**Calculated density, longitudinal speed of sound, volume per atom and elastic constant C12 of crystals that contain boron**

Calculations with r2SCAN in the unnamed plane-wave code gave density, longitudinal speed of sound, volume per atom and elastic constant C12 for 8 crystals that contain boron. The results are listed below.

\begin{tabular}{lrrrrr}
\hline
crystal & structure & density (g/cm³) & longitudinal speed of sound (km/s) & volume per atom (Å³) & C12 (GPa) \\
\hline
LaRu3B2 & P6/mmm & 9.458 & 6.2 & 13.569 & 172 \\
ZrHfSiB & P4/mmm & 7.571 & 5.6 & 16.921 & 140 \\
Mo2BAs & P-6m2 & 8.523 & 6.9 & 13.523 & 135 \\
Ti2InB & P6\_3/mmc & 5.670 & 6.1 & 16.206 & 72 \\
TiB2 & P6/mmm & 4.519 & 11.7 & 8.511 & 67 \\
HfB2 & P6/mmm & 11.208 & 7.3 & 9.882 & 66 \\
ScNbB4 & P6/mmm & 5.267 & 10.4 & 9.516 & 53 \\
ZrB2 & P6/mmm & 6.073 & 9.6 & 10.285 & 52 \\
\hline
\end{tabular}

The elastic constant C12 is highest for LaRu3B2 (172 GPa) and lowest for ZrB2 (52 GPa). Sorted by elastic constant C12, the crystals show a mostly falling longitudinal speed of sound. A crystal with a higher elastic constant C12 usually has a lower longitudinal speed of sound. Compare TiB2 and ZrB2. For TiB2, the elastic constant C12 is 67 GPa, for ZrB2 it is 52 GPa. So the elastic constant C12 of TiB2 is higher. But the longitudinal speed of sound of TiB2, 11.7 km/s, is higher than that of ZrB2, 9.6 km/s. Series with one element moving down a group: TiB2 67 GPa, ZrB2 52 GPa, HfB2 66 GPa. The elastic constant C12 does not change in one direction throughout.